Using Quantum ESPRESSO with PBE, the formation energy and maximum atomic spin moment were calculated for 6 crystals of space group P3m1 that contain tungsten. The table below shows what came out. The mean atomic mass is not a result of the calculations. It follows directly from the chemical formula.

```
crystal      mean atomic mass (u)  formation energy (eV/atom)  max. spin moment of an atom (μB)
Hf3Fe8W                      97.2                      −0.212                              1.84
HfCrWC3                      75.1                      −0.238                              1.75
Ti4WMo3C4N4                  48.0                      −0.682                              0.43
Ti2TaCo8W                    77.7                      −0.173                              1.10
Ti4W3MoC4N4                  58.9                      −0.677                              0.46
TiWCN                        64.4                      −0.494                              0.45
```

In this table, a higher mean atomic mass mostly comes with a higher formation energy. We should read this as a tendency, since not every pair of crystals follows it. Hf3Fe8W does not follow this pattern. Its mean atomic mass of 97.2 u is higher than the 77.7 u of Ti2TaCo8W, yet its formation energy, −0.212 eV/atom, is lower than that of Ti2TaCo8W (−0.173 eV/atom). We can split the table into two groups. The 3 crystals that contain nitrogen have an average formation energy of −0.618 eV/atom, and the other crystals average −0.208 eV/atom.